## Density and Fermi velocity of crystals of space group Pmm2 that contain nitrogen

For 11 crystals of space group Pmm2 that contain nitrogen, the density and Fermi velocity were calculated with PBEsol using VASP 6.6.1. The values are given below. No calculation is needed for the mean atomic mass, which is fixed by the formula of each crystal.

<table>
<tr><th>crystal</th><th>density (g/cm³)</th><th>mean atomic mass (u)</th><th>mean Fermi velocity (×10⁵ m/s)</th></tr>
<tr><td>TaCrN2</td><td>11.60</td><td>65.2</td><td>2.6</td></tr>
<tr><td>InFePN</td><td>5.92</td><td>53.9</td><td>3.8</td></tr>
<tr><td>HfCrN2</td><td>11.03</td><td>64.6</td><td>2.4</td></tr>
<tr><td>GaBSbN</td><td>5.36</td><td>54.1</td><td>8.5</td></tr>
<tr><td>NbCrN2</td><td>7.73</td><td>43.2</td><td>2.7</td></tr>
<tr><td>CrWN2</td><td>12.09</td><td>66.0</td><td>3.4</td></tr>
<tr><td>TaNbCN</td><td>11.36</td><td>75.0</td><td>3.7</td></tr>
<tr><td>InBAsN</td><td>5.66</td><td>53.6</td><td>6.5</td></tr>
<tr><td>VCrN2</td><td>6.74</td><td>32.7</td><td>2.6</td></tr>
<tr><td>InBSbN</td><td>6.11</td><td>65.3</td><td>7.3</td></tr>
<tr><td>BSi2N</td><td>3.09</td><td>20.2</td><td>8.2</td></tr>
</table>

Of all entries, GaBSbN has the highest Fermi velocity, at 8.5 ×10⁵ m/s, while HfCrN2 has the lowest Fermi velocity, at 2.4 ×10⁵ m/s. Density and Fermi velocity run roughly against each other: the crystals with a higher density mostly have a lower Fermi velocity. Exceptions exist, such as CrWN2 compared with HfCrN2. The density of CrWN2 (12.09 g/cm³) is higher than that of HfCrN2 (11.03 g/cm³), but its Fermi velocity (3.4 ×10⁵ m/s) is higher than 2.4 ×10⁵ m/s.